The net spin moments per atom of crystals of space group R-3c

Here are 15 crystals of space group R-3c with their net spin moments per atom. None of these numbers were measured. They come from PBEsol calculations run in Quantum ESPRESSO 7.5. One column needs no calculation. The mean atomic mass comes straight from the formula.

```
crystal	net moment per atom (μB)	mean atomic mass (u)
Sr3LiIrO6	0.182	50.73
NaSr3IrO6	0.182	52.19
TiBO3	0.200	21.33
Ba3LiRuO6	0.273	56.00
Sr3LiRuO6	0.273	42.44
Sr3CoIrO6	0.363	55.46
Fe2O3	0.400	31.94
LaVO3	0.400	47.57
YFeO3	0.553	38.55
CrF3	0.750	27.25
Mn2S3	0.800	41.21
FeCO3	0.800	23.17
Mn2O3	1.237	31.57
FeF3	1.249	28.21
Mn2FeTe3	1.370	91.42
```

Knowing the net spin moment per atom of a crystal in this table tells you little about its mean atomic mass. Split the table in two. The 3 crystals that contain manganese average 1.136 μB in net spin moment per atom, the rest 0.469 μB.